This table holds calculated formation energy, density and mean nearest-neighbour distance of 7 crystals of three elements. Method: MACE-MPA-0, program: MACE.

| crystal | structure | formation energy (eV/atom) | density (g/cm³) | mean nearest-neighbour distance (Å) |
|---|---|---|---|---|
| ZrTi3O8 | C2/m | -3.2337 | 4.4 | 1.9782 |
| NbBO4 | I4_1/amd | -2.6547 | 5.0 | 1.5800 |
| TiMoSi4 | P2/c | -0.5047 | 5.1 | 2.5278 |
| Ga3InSb4 | R3m | -0.1389 | 5.4 | 2.7054 |
| BeCdO2 | Pmn2_1 | -1.8589 | 5.9 | 1.8162 |
| Y3InN4 | R-3m | -1.2314 | 6.3 | 2.4248 |
| Ga2InN3 | P-3m1 | 0.0996 | 7.6 | 2.1803 |

Crystals with a higher formation energy mostly have a higher density as well. Compare TiMoSi4 and BeCdO2: the formation energy is higher for TiMoSi4 (-0.5047 eV/atom, against -1.8589 eV/atom), but the density is lower (5.1 g/cm³, against 5.9 g/cm³). Ga2InN3 has the highest density in the table, 7.6 g/cm³, and ZrTi3O8 the lowest, 4.4 g/cm³.